The table lists mean nearest-neighbour distance and density for 13 crystals that contain magnesium, calculated with PET-OMat-S in UPET. Unlike the other columns, the mean atomic mass comes from the formula alone.

```
crystal       structure  mean nearest-neighbour distance (Å)  density (g/cm³)  mean atomic mass (u)
Mg2TeSe             R3m                                2.655            3.462                 63.80
MgCo6Si5Ge        P-6m2                                2.366            6.220                 45.46
MgGeAsP      I2_12_12_1                                2.442            3.508                 50.71
Mg2GaAgS4         I-42m                                2.379            3.257                 44.31
MgZn2O3            P3m1                                1.999            4.551                 33.84
MgZnIn4O8         F-43m                                2.099            6.057                 48.35
MgPb          NiAs type                                3.014            6.747                115.75
CeMgPd            P-62m                                2.906            6.522                 90.28
Mg2ScVO6             Cc                                1.912            3.311                 24.05
MgTi          CsCl type                                2.903            3.182                 36.09
Mg14FeCuO16      P4/mmm                                2.118            3.821                 22.36
MgNi4S8            R-3m                                2.298            3.675                 39.66
MgZn2Ni          P4/mmm                                2.604            6.083                 53.44
```

The mean nearest-neighbour distance is largest for MgPb, at 3.014 Å, and smallest for Mg2ScVO6, at 1.912 Å. Crystals with a higher mean atomic mass mostly have a larger mean nearest-neighbour distance.

One exception is MgZnIn4O8 compared with MgTi: its mean atomic mass is higher (48.35 u against 36.09 u), but its mean nearest-neighbour distance is smaller (2.099 Å against 2.903 Å). Likewise, MgZn2O3 combines a higher mean atomic mass than Mg14FeCuO16 (33.84 u versus 22.36 u) with a smaller mean nearest-neighbour distance (1.999 Å versus 2.118 Å). The calculations do not establish that these crystals can all be made. Some have never existed outside of paper.